## Computed change in volume per atom and substitution energy across arsenic-doped crystals

This table collects 13 arsenic-doped crystals. Their change in volume per atom and substitution energy were calculated with VASP at the PBE+D3(BJ) level.

| crystal | crystal structure | defect | change in volume (%) | substitution energy (eV) |
|---|---|---|---|---|
| P | Cmce | As-doped, cell of 24 atoms | 1.21 | 0.18 |
| MoSeS | P-3m1 | As-doped, cell of 36 atoms | -0.20 | 1.78 |
| ZrHfSe2S2 | P3m1 | As-doped, cell of 24 atoms | -0.91 | 2.63 |
| Ga3InSeS3 | P3m1 | As-doped, cell of 32 atoms | -0.91 | 1.70 |
| NbMoSe2S2 | P3m1 | As-doped, cell of 24 atoms | -0.59 | 1.40 |
| Pt4Te3Se5 | P3m1 | As-doped, cell of 36 atoms | -0.83 | 0.19 |
| SnSeS | P3m1 | As-doped, cell of 36 atoms | -0.23 | 1.46 |
| TaMoS4 | Pmmn | As-doped, cell of 24 atoms | -0.11 | 2.36 |
| Al8Se7S | P3m1 | As-doped, cell of 64 atoms | -0.29 | 1.95 |
| Ga3InSe3S | P3m1 | As-doped, cell of 32 atoms | -1.27 | 1.39 |
| Sn4SeS7 | Pm | As-doped, cell of 24 atoms | -0.07 | 1.91 |
| Sb2Te2Se | P1 | As-doped, cell of 30 atoms | -2.22 | 0.57 |
| Te | C2 | As-doped, +1.5% biaxial strain in the (11-20) plane, cell of 24 atoms | -0.75 | 0.52 |

Among the crystals in the table, As-doped ZrHfSe2S2 has the highest substitution energy at 2.63 eV, and As-doped P has the lowest at 0.18 eV. The substitution energy does not follow the change in volume per atom in any obvious pattern within this set.

All defects here carry no charge. Their energies refer to atoms exchanged with the pure elements.